Using the chgnet package with CHGNet 0.3.0, we calculated the volume per atom and density of 9 crystals of space group P6/mmm, and the results are collected in the table. Only the formula is needed for the mean atomic mass, so it is not a result of the calculations.

```
crystal   volume per atom (Å³)  density (g/cm³)  mean atomic mass (u)
CdHg2                    25.19             11.3                   171
LaGa2                    23.76              6.5                    93
RhPb                     21.72             11.9                   155
LaIr5                    18.16             16.8                   183
MgMn6Sn6                 17.79              7.7                    82
Ti                       17.38              4.6                    48
YB2                      12.17              5.0                    37
LuCo3B2                  10.65              9.7                    62
AlB2                      8.52              3.2                    16
```

As a rule, though not always, the entries with a higher mean atomic mass also show a higher density. LaGa2 and LuCo3B2 run against this tendency: LaGa2 has the higher mean atomic mass of the two (93 u against 62 u), yet its density is lower (6.5 g/cm³ against 9.7 g/cm³). Volume per atom explains why LaGa2 is less dense than LuCo3B2 although its atoms are heavier: 23.76 Å³ against 10.65 Å³. Density is mean atomic mass divided by this volume. Averaged over the 3 crystals that contain boron, the density is 6.0 g/cm³. For the rest, it is 9.8 g/cm³.